### Calculated band gaps of crystals of three elements

For 13 crystals of three elements, the band gaps were calculated with mBJ, using VASP, and the results are collected in the following table. Prior to these calculations, each crystal structure was relaxed with PBEsol. The column of mean atomic masses was derived from the formulas, not from the calculations.

| crystal | structure | band gap (eV) | mean atomic mass (u) |
|---|---|---|---|
| Cu4HN | P-43m | 0.16 | 44.9 |
| Al3BSb4 | Amm2 | 0.24 | 72.3 |
| YScN2 | I4_1/amd | 1.00 | 40.5 |
| SrCd2As2 | P-3m1 | 1.13 | 92.5 |
| BaCu2O2 | I4_1/amd | 1.59 | 59.3 |
| MnCdTe2 | Cm | 1.61 | 105.6 |
| Sr4As2O | I4/mmm | 1.82 | 73.8 |
| Si2SnC3 | I-4m2 | 1.90 | 35.2 |
| YAl2N3 | Immm | 2.31 | 30.8 |
| SrTiO3 | I4/mcm | 2.97 | 36.7 |
| SiCO4 | Cmmm | 3.26 | 17.3 |
| Li2Sn2O5 | Ccc2 | 3.76 | 36.8 |
| Li2Si2O5 | I4_1/a | 8.56 | 16.7 |

The band gap ranges from 0.16 eV for Cu4HN to 8.56 eV for Li2Si2O5. A tendency can be seen in the table: where the band gap is larger, the mean atomic mass is usually lower.

If MnCdTe2 is compared with Cu4HN, the tendency is seen to be reversed. The band gap of MnCdTe2 (1.61 eV) is larger than that of Cu4HN (0.16 eV), whereas its mean atomic mass (105.6 u) is higher than that of Cu4HN (44.9 u). If the crystals that contain silicon are taken separately, 3 in number, their mean band gap is found to be 4.57 eV, compared with 1.66 eV for the remainder. A similar band gap does not guarantee a similar mean atomic mass. For BaCu2O2 and MnCdTe2, the band gap is 1.59 eV and 1.61 eV, but the mean atomic mass is 59.3 u and 105.6 u.